The table lists outward shift of the neighbours and maximum gap near the Fermi level for 10 point defects in crystals that contain oxygen, calculated with PBEsol in CP2K 2026.2.

\begin{tabular}{lrrrr}
\hline
crystal & crystal structure & defect & mean outward shift of neighbours (Å) & max. gap near the Fermi level (eV) \\
\hline
BSbO4 & I-4 & Sb vacancy, cell of 23 atoms & 0.400 & 0.745 \\
Si3GeO8 & P1 & O vacancy (site 2 of 8), cell of 23 atoms & -0.188 & 3.958 \\
Bi2BrClO2 & – & Br-on-Cl antisite, sheet, cell of 24 atoms & 0.000 & 2.617 \\
InAgPt3O8 & R3m & O vacancy (site 4 of 4), cell of 25 atoms & -0.188 & 0.397 \\
SrW2O6 & C2/m & W vacancy, cell of 26 atoms & 0.143 & 3.487 \\
ZrHf3O8 & I-42m & Zr-on-Hf antisite (site 1 of 2), cell of 24 atoms & 0.032 & 4.357 \\
CaH2CClO3 & C2/m & Ca vacancy, cell of 31 atoms & 0.084 & 3.526 \\
Hf3GeO8 & C2 & O vacancy (site 2 of 4), cell of 23 atoms & -0.175 & 2.556 \\
Ta2O5 & Cmmm & O vacancy (site 2 of 3), −1\% biaxial strain in the (001) plane, cell of 27 atoms & -0.034 & 1.464 \\
HfTi3O8 & P2/m & Ti vacancy (site 1 of 2), cell of 23 atoms & 0.293 & 2.403 \\
\hline
\end{tabular}

In this table, maximum gap near the Fermi level and outward shift of the neighbours appear unrelated.